## Effective hole mass, minimum direct gap and effective electron mass for a set of crystals of four elements

With LMBJ in VASP, the effective hole mass, minimum direct gap and effective electron mass were calculated for 6 crystals of four elements. The table collects the results. The geometries come from an earlier relaxation with r2SCAN. Mean atomic masses are derived from the formulas and do not come from the calculations.

| crystal | hole mass (mₑ) | mean atomic mass (u) | minimum direct gap (eV) | electron mass (mₑ) |
|---|---|---|---|---|
| Si2SnPbO8 (Cmmm) | 1.8 | 43 | 2.575 | 0.315 |
| MgCu2GeTe4 (I-42m) | 0.2 | 92 | 0.538 | 0.348 |
| AgHgSI (Pmma) | 1.5 | 117 | 2.200 | 0.368 |
| Si2GeSnO8 (Cmmm) | 1.6 | 31 | 4.464 | 0.370 |
| HfSi2SnO8 (Cmmm) | 1.8 | 40 | 4.672 | 0.463 |
| BaHfAs2O8 (P-3m1) | 2.6 | 49 | 5.997 | 0.631 |

At the top end of the effective hole mass range stands BaHfAs2O8 with 2.6 mₑ. The bottom end is MgCu2GeTe4 with 0.2 mₑ. Crystals with a larger minimum direct gap mostly have a larger effective hole mass as well, though the rule does not hold for every pair. Against this tendency, Si2GeSnO8 has a larger minimum direct gap than Si2SnPbO8 (4.464 eV against 2.575 eV) but a smaller effective hole mass (1.6 mₑ against 1.8 mₑ).